### The net spin moment per atom and band gap of crystals of space group Cmmm

This table contains the net spin moment per atom and band gap of 7 crystals of space group Cmmm. All values were obtained from calculations with r2SCAN in VASP 6.6.1. Structural relaxation had been carried out beforehand with LDA, and the resulting structures were used without further change.

```
crystal,net moment per atom (μB),band gap (eV)
TiV2WO8,0.32,0.00
HfV2WO8,0.33,0.00
TiMnO4,0.50,0.64
MnGeO4,0.50,0.67
MnSnO4,0.50,0.78
MnFeNiPt,1.82,0.00
Fe5Ni3,1.88,0.00
```

Within this table, the band gap and the net spin moment per atom show no clear relation to each other.